### Ionisation energy and electron affinity across a set of sheets that contain sulfur

The table gives calculated values of the ionisation energy and electron affinity for 8 sheets that contain sulfur. The calculations were done in GPAW 26.7.0 with HSE06@PBE. For the relaxation of the crystal structures, r2SCAN+D3(BJ) was used, a different method from the one behind these values.

```json
[
  {"crystal": "ZrSn2S6", "form": "single layer", "ionisation energy (eV)": 7.23, "electron affinity (eV)": 5.29},
  {"crystal": "PtSnSe2S2", "form": "single layer", "ionisation energy (eV)": 6.56, "electron affinity (eV)": 4.53},
  {"crystal": "HfSn3S8", "form": "3 layers", "ionisation energy (eV)": 7.29, "electron affinity (eV)": 5.55},
  {"crystal": "ZrS2", "form": "4 layers", "ionisation energy (eV)": 6.91, "electron affinity (eV)": 4.89},
  {"crystal": "MoSeS", "form": "3 layers", "ionisation energy (eV)": 5.29, "electron affinity (eV)": 3.72},
  {"crystal": "In2SeS", "form": "3 layers", "ionisation energy (eV)": 5.97, "electron affinity (eV)": 3.69},
  {"crystal": "ZrHfSe3S", "form": "2 layers", "ionisation energy (eV)": 6.14, "electron affinity (eV)": 4.80},
  {"crystal": "Zr2Hf3S10", "form": "single layer", "ionisation energy (eV)": 6.95, "electron affinity (eV)": 4.75}
]
```

When the crystals are compared, those with a higher ionisation energy usually also show a larger electron affinity, though there may be exceptions. PtSnSe2S2 departs from this tendency: its ionisation energy is higher than that of ZrHfSe3S (6.56 eV against 6.14 eV), yet its electron affinity is smaller (4.53 eV against 4.80 eV). A mean ionisation energy of 5.99 eV is found for the 4 crystals that contain selenium, while the other crystals have a mean of 7.10 eV.